Listed here are 8 films that contain antimony together with their mean nearest-neighbour distance, work function and density of states near the Fermi level, which were computed with PBEsol using GPAW.

```
crystal            crystal structure                     film  mean nearest-neighbour distance (Å)  work function (eV)  DOS within 0.2 eV of the Fermi level (states/eV per atom)
Cu2Sb(100)                    P4/nmm                    4.0 Å                                 2.50                 4.9                                                       0.77
InAuSb2(11-20)                  P3m1                    4.3 Å                                 2.66                 4.9                                                       0.77
TiGeSb(100)                        –   7 Å, Sb at the surface                                 2.68                 4.2                                                       0.75
Ge2SnSb3(001)                      –   9 Å, Ge at the surface                                 2.86                 4.6                                                       0.59
GaPt2Sb(100)                  Pmn2_1                    5.7 Å                                 2.53                 4.8                                                       0.56
In5Bi3Sb2(100)                     –  12 Å, Sb at the surface                                 3.02                 4.3                                                       0.44
Na2Li4InSb(10-10)               R-3m                    6.9 Å                                 2.83                 3.1                                                       0.41
Cu3Sb2(111)                        –  10 Å, Sb at the surface                                 2.52                 3.6                                                       0.35
```

In general, a higher density of states near the Fermi level goes along with a larger work function in this set. TiGeSb(100) and GaPt2Sb(100) go against this: TiGeSb(100) has the higher density of states near the Fermi level of the two (0.75 states/eV per atom against 0.56 states/eV per atom), yet its work function is smaller (4.2 eV against 4.8 eV).